### Comparing maximum gap near the Fermi level and defect formation energy among point defects in crystals that contain zinc

We begin with a table of 9 point defects in crystals that contain zinc. It shows the maximum gap near the Fermi level and defect formation energy of each crystal, calculated in VASP with r2SCAN.

| crystal | crystal structure | defect | max. gap near the Fermi level (eV) | defect formation energy (eV) |
|---|---|---|---|---|
| Mg2ZnCdO4 | Pm | Mg vacancy (site 2 of 2), cell of 31 atoms | 1.66 | 9.2 |
| Mg3ZnO4 | Pm-3m | O vacancy (next to 4 Mg and 2 Zn), cell of 31 atoms | 2.58 | 6.2 |
| Zn2BeTeSe2 | P3m1 | Zn-on-Te antisite, cell of 24 atoms | 1.44 | 4.5 |
| Zn2InCuSe4 | I-42m | Cu-on-Se antisite, cell of 32 atoms | 0.59 | 3.9 |
| Ba2ZnGe2O7 | P-42_1m | O vacancy (next to 1 Ge), cell of 23 atoms | 3.22 | 3.6 |
| Ba2ZnN2 | I4/mmm | Ba interstitial, cell of 26 atoms | 0.55 | 2.9 |
| Zn3Hg3Te2Se3S | P31m | Hg interstitial, cell of 37 atoms | 0.28 | 1.8 |
| MgZn2CdO4 | Pm | O interstitial, cell of 33 atoms | 1.40 | 1.3 |
| Ca3Zn2Cu2P4 | P-3m1 | Ca-on-Zn antisite, cell of 44 atoms | 0.24 | -0.1 |

There is a general tendency for the defect formation energy to be higher where the maximum gap near the Fermi level is larger. The trend does not hold for the O vacancy in Ba2ZnGe2O7 and the Mg vacancy in Mg2ZnCdO4. Although the maximum gap near the Fermi level of the O vacancy in Ba2ZnGe2O7 is larger (3.22 eV compared with 1.66 eV), its defect formation energy of 3.6 eV is lower than the 9.2 eV of the Mg vacancy in Mg2ZnCdO4. Of the crystals in the table, the Mg vacancy in Mg2ZnCdO4 has the highest defect formation energy, 9.2 eV, and the Ca-on-Zn antisite in Ca3Zn2Cu2P4 has the lowest, -0.1 eV.